Computed mean nearest-neighbour distance and formation energy across crystals that contain gallium

In this experiment the mean nearest-neighbour distance and formation energy of 17 crystals that contain gallium were computed with PBE, and VASP was used for all runs. The table collects the results.

```
crystal                mean nearest-neighbour distance (Å)  formation energy (eV/atom)
ScAl2Ga2In3O12 (R3)                                   1.97                      −2.190
Nb3Ga (Pm-3n)                                         2.67                      −0.190
Zr6GaSn (P-6m2)                                       3.08                      −0.329
GaIn6As6P (Imm2)                                      2.63                      −0.243
YAl2GaN4 (P3m1)                                       1.96                      −1.036
ScAlGa4As6 (Cm)                                       2.50                      −0.417
YSc2AlGa2N6 (Pmm2)                                    2.14                      −0.994
Al2Ga3In3Sb8 (P3m1)                                   2.74                      −0.119
CaGa (Cmcm)                                           2.93                      −0.469
AlGaBiSb (I2_12_12_1)                                 2.72                      −0.058
Ga3SbAs2 (Imm2)                                       2.52                      −0.268
GaAlN2 (Cm)                                           1.92                      −0.934
Al7GaAs4P4 (Pmm2)                                     2.42                      −0.529
Mn4AlGaP4 (C2/m)                                      2.36                      −0.229
Al2Ga4As3P3 (P-4m2)                                   2.42                      −0.432
GaSb (Pmmn)                                           2.90                       0.033
Sr2VGaO6 (P4/mmm)                                     2.06                      −2.498
```

In most pairs of crystals, the one with the larger mean nearest-neighbour distance also has the higher formation energy. The mean nearest-neighbour distance of CaGa is larger than that of Mn4AlGaP4, 2.93 Å compared with 2.36 Å, and still its formation energy is lower: −0.469 eV/atom for CaGa, −0.229 eV/atom for Mn4AlGaP4. In the formation energy column, the top value is found for GaSb and the bottom value for Sr2VGaO6, 0.033 eV/atom and −2.498 eV/atom respectively. With a mean nearest-neighbour distance of 1.97 Å for ScAl2Ga2In3O12 and 1.96 Å for YAl2GaN4, the two crystals are almost alike in this respect, yet their formation energy differs markedly, −2.190 eV/atom compared with −1.036 eV/atom. The 4 crystals that contain antimony have a mean formation energy of −0.103 eV/atom, the others one of −0.807 eV/atom.